# Computed band gaps for a set of crystals that contain phosphorus

Here we look at 10 crystals that contain phosphorus. Their band gaps, as listed below, are results of calculations with PBE+D3(BJ), performed in GPAW. All structures had been relaxed beforehand, using PBEsol. We should point out that the mean atomic mass is simply obtained from the formula and was not calculated.

```
crystal     structure  mean atomic mass (u)  band gap (eV)
Al4AsP3            Cm                 34.47           1.46
Ga3As2P          P3m1                 65.00           0.88
Al8AsP7            Cm                 31.72           0.62
Li2Zn2AsP       P-4m2                 41.76           1.01
Li4Zn4AsP3      P-43m                 38.09           1.06
Mg2PCl          P-6m2                 28.76           1.24
GaIn3P4          Pmmm                 67.26           0.00
AlGa2Sb2P       I-4m2                 73.49           0.52
Al3Ga3As5P         Cm                 57.97           1.33
CdSnAsP           R3m                 84.25           0.00
```

In most cases, a crystal whose band gap is larger has a mean atomic mass that is lower. Not every crystal fits this picture. For Al3Ga3As5P the band gap is 1.33 eV, which is larger than the 0.62 eV of Al8AsP7, but for Al8AsP7 the mean atomic mass is 31.72 u, and that of Al3Ga3As5P, 57.97 u, is higher.